For 13 crystals of space group F-43m that contain nickel, the table gives densities of states near the Fermi level. The values come from PBE calculations that I run in Quantum ESPRESSO. For the structures, I rely on relaxations done with PBEsol before the present calculations. The mean atomic mass is taken from the formula, not from the calculations.

```
crystal   mean atomic mass (u)  DOS within 0.2 eV of the Fermi level (states/eV per atom)
ZrZnNi4                     65                                                        0.6
MnCoNiGe                    61                                                        0.9
NiCuIrRu                   104                                                        1.2
MnNiRuGe                    72                                                        0.7
ZnNiCuAu                    96                                                        0.4
MnNiPtGe                    95                                                        0.6
ZrNi4Ag                     72                                                        0.7
ZnNiAuRh                   106                                                        1.0
Li2InNi                     47                                                        0.5
CoNiCuRu                    71                                                        1.2
ZrInNi4                     73                                                        0.8
MnNiAuGe                    96                                                        0.6
ZrNi4Pd                     72                                                        1.0
```

Here the mean atomic mass and the density of states near the Fermi level seem unrelated, at least in any way the table makes clear. The mean density of states near the Fermi level is 1.0 states/eV per atom among the crystals that contain ruthenium (there are 3) and 0.7 states/eV per atom among the others.